## Computed defect formation energy, maximum shift of a host atom and density of states near the Fermi level of oxygen interstitials in crystals that contain ruthenium

We computed defect formation energy, maximum shift of a host atom and density of states near the Fermi level with PBEsol in VASP for 7 oxygen interstitials in crystals that contain ruthenium, and the table gives the results.

| crystal | crystal structure | defect | defect formation energy (eV) | max. shift of a host atom (Å) | DOS within 0.4 eV of the Fermi level (states/eV per atom) |
|---|---|---|---|---|---|
| Ir3RuO8 | Immm | O interstitial, cell of 25 atoms | 3.282 | 0.656 | 0.485 |
| RuTe2 | Pa-3 | O interstitial, cell of 25 atoms | 0.676 | 0.595 | 0.126 |
| Al3CuRu | I4mm | O interstitial, cell of 26 atoms | -2.352 | 0.545 | 0.276 |
| RuC2 | Pmmn | O interstitial, cell of 25 atoms | -0.631 | 0.505 | 0.428 |
| ZnRu2Ge | P4/mmm | O interstitial, cell of 33 atoms | -0.172 | 0.458 | 0.731 |
| TaRu3 | Cu3Au type | O interstitial, cell of 33 atoms | -1.485 | 0.178 | 0.955 |
| RhRu | R-3m | O interstitial, cell of 33 atoms | 1.437 | 0.175 | 1.083 |

The density of states near the Fermi level and the maximum shift of a host atom tend to move in opposite directions: where the density of states near the Fermi level is higher, the maximum shift of a host atom is mostly smaller. The tendency does not hold for the O interstitial in Ir3RuO8 compared with the O interstitial in Al3CuRu. Although the density of states near the Fermi level of the O interstitial in Ir3RuO8 is higher, at 0.485 states/eV per atom against 0.276 states/eV per atom, its maximum shift of a host atom of 0.656 Å is larger than the 0.545 Å of the O interstitial in Al3CuRu. At one end of the maximum shift of a host atom range we find the O interstitial in Ir3RuO8 with 0.656 Å, and at the other end the O interstitial in RhRu with 0.175 Å. The defect energies assume atoms are exchanged with the pure elements, and the defects carry no charge.